The table below gives the volume per atom, density and formation energy for 9 crystals of space group R3m, all of them calculated with PBEsol in VASP.

```
crystal     volume per atom (Å³)  density (g/cm³)  formation energy (eV/atom)
MgHgPBr                     28.2             4.94                     -0.4300
Si3Ge5Sn2                   24.0             4.73                      0.0781
Ga5SbAs2P2                  22.7             4.98                     -0.2677
Al5B2As5P2                  19.5             3.60                     -0.1728
ZnIrP2                      18.6             7.14                     -0.1006
Ag2Sn2C3                    15.5             7.50                      1.1689
AlAgO2                      12.3             5.62                     -1.6004
TiVWC2                      10.9             9.33                     -0.5196
FeCo3Ni                     10.5             9.20                      0.0289
```

Crystals with a higher density tend to have a smaller volume per atom, although the trend is not strict. I find a departure from this tendency in MgHgPBr and Al5B2As5P2. The density is 4.94 g/cm³ for MgHgPBr and 3.60 g/cm³ for Al5B2As5P2, so it is higher for MgHgPBr, yet the volume per atom of MgHgPBr, 28.2 Å³, is larger than the 19.5 Å³ of Al5B2As5P2. That MgHgPBr is denser than Al5B2As5P2 even though its volume per atom is larger is explained by the masses of its atoms, which average 83.94 u compared with 42.36 u for Al5B2As5P2. Averaged over the 4 crystals that contain phosphorus, the volume per atom is 22.2 Å³. For the other crystals the mean is 14.6 Å³.